We compute the surface energy, mean nearest-neighbour distance and work function of 10 films that contain aluminium with PBEsol, using GPAW, and collect the results in the table.

| crystal | crystal structure | film | surface energy (J/m²) | mean nearest-neighbour distance (Å) | work function (eV) |
|---|---|---|---|---|---|
| TiTaAl2C4(010) | C2/m | 7.7 Å | 2.922 | 2.097 | 4.822 |
| Al3CoNi2(10-10) | P-3m1 | 10.5 Å | 2.253 | 2.408 | 4.479 |
| Al2CoCu(100) | Pmn2_1 | 4.1 Å | 1.608 | 2.391 | 4.632 |
| Al2Cu(11-20) | CdI2 type | 7.1 Å | 1.270 | 2.471 | 4.255 |
| TiTaAl6(010) | C2/m | 3.8 Å | 2.068 | 2.664 | 4.304 |
| AlIr(110) | CsCl type | 10.6 Å | 2.104 | 2.544 | 5.081 |
| Sc2Al(10-10) | P6_3/mmc | 8.4 Å | 1.581 | 2.833 | 3.679 |
| VAlFeCo(110) | F-43m | 8.0 Å | 2.580 | 2.358 | 4.769 |
| Al2Ga2PdGe(11-20) | R3m | 6.4 Å | 0.940 | 2.536 | 4.432 |
| Al2Pt(111) | antifluorite | 10.2 Å | 1.308 | 2.515 | 4.263 |

The surface energy reaches its maximum for TiTaAl2C4(010) (2.922 J/m²) and its minimum for Al2Ga2PdGe(11-20) (0.940 J/m²). Crystals with a larger work function mostly have a higher surface energy as well. One exception involves Al2Ga2PdGe(11-20) and Sc2Al(10-10). The work function of Al2Ga2PdGe(11-20) is larger (4.432 eV against 3.679 eV), but its surface energy is lower (0.940 J/m² against 1.581 J/m²). Despite a similar work function, 4.479 eV for Al3CoNi2(10-10) and 4.432 eV for Al2Ga2PdGe(11-20), the two differ clearly in the surface energy: 2.253 J/m² against 0.940 J/m².